### Computed elastic constant C12, Young's modulus and elastic constant C11 in a set of crystals of three elements

This table holds calculated elastic constant C12, Young's modulus and elastic constant C11 for 15 crystals of three elements. The method was PET-OMAD-S, and the program UPET. Unlike the other columns, the mean atomic mass was not calculated but derived from the formula.

| crystal | C12 (GPa) | Young's modulus (GPa) | mean atomic mass (u) | C11 (GPa) |
|---|---|---|---|---|
| ZrHf3N4 (P-6m2) | 153.8 | 374 | 85 | 455 |
| TiNi2Sn (Heusler) | 149.3 | 110 | 71 | 180 |
| ScInPd2 (Heusler) | 114.3 | 103 | 93 | 148 |
| Hf4CN2 (I-4m2) | 111.6 | 315 | 108 | 415 |
| Ti3SiC2 (P6_3/mmc) | 101.0 | 319 | 33 | 333 |
| BiVO4 (P4/nbm) | 88.9 | 126 | 54 | 172 |
| Sc4GaN5 (I4/mmm) | 60.4 | 365 | 32 | 402 |
| ScAl2Sb3 (P-6m2) | 51.0 | 62 | 77 | 93 |
| Ga2BAs3 (P3m1) | 48.0 | 116 | 63 | 141 |
| BeHgS2 (R3m) | 43.0 | 79 | 68 | 97 |
| Cd2PI (P3m1) | 38.2 | 32 | 96 | 71 |
| Al2InP3 (I-4m2) | 36.4 | 94 | 44 | 135 |
| Zn2BeSe3 (I-4m2) | 28.5 | 86 | 63 | 119 |
| Hf4SeS7 (R3m) | 24.9 | 71 | 85 | 85 |
| Zn4InAs3 (P4/mmm) | 20.3 | 39 | 75 | 100 |

Of all entries, ZrHf3N4 has the highest elastic constant C12 (153.8 GPa) and Zn4InAs3 the lowest (20.3 GPa). A higher elastic constant C12 mostly goes together with a higher elastic constant C11 in this table. An exception is found in ScInPd2 and Sc4GaN5: the elastic constant C12 of ScInPd2 is higher (114.3 GPa against 60.4 GPa), but its elastic constant C11 of 148 GPa is lower than the 402 GPa of Sc4GaN5. A further exception concerns ScAl2Sb3 and Al2InP3. ScAl2Sb3 has the higher elastic constant C12 of the two (51.0 GPa against 36.4 GPa), yet its elastic constant C11 is lower than that of Al2InP3 (93 GPa against 135 GPa).